Calculated here with PBEsol in ABINIT: band gap, ionisation energy and electron affinity of 15 single layers, one row per crystal. The geometries used here come from an earlier relaxation with PBE.

```
crystal    band gap (eV)  ionisation energy (eV)  electron affinity (eV)
BN                 4.602                     5.9                    1.30
AlN                2.925                     5.4                    2.49
InBr               2.327                     5.1                    2.77
AgPb4ClO4          2.873                     5.7                    2.84
InI                2.068                     4.9                    2.87
GaN                2.160                     5.4                    3.25
WMoTe4             1.074                     4.8                    3.75
WMoSe4             1.470                     5.3                    3.79
InTe               1.282                     5.4                    4.17
Bi2Te3             1.013                     5.3                    4.33
PtTeS              0.511                     4.9                    4.42
InSe               1.337                     6.0                    4.63
PtS2               1.713                     6.4                    4.64
InS                1.588                     6.4                    4.77
VTe2               0.197                     5.2                    4.96
```

As a rule, though with exceptions, the electron affinity is smaller in crystals whose band gap is larger. Not every pair follows the tendency. The band gap of PtS2 is larger than that of WMoTe4 (1.713 eV versus 1.074 eV), while its electron affinity of 4.64 eV is larger than the 3.75 eV of WMoTe4. Among the 3 crystals that contain nitrogen, the mean band gap comes to 3.229 eV, while the others have a mean of 1.454 eV.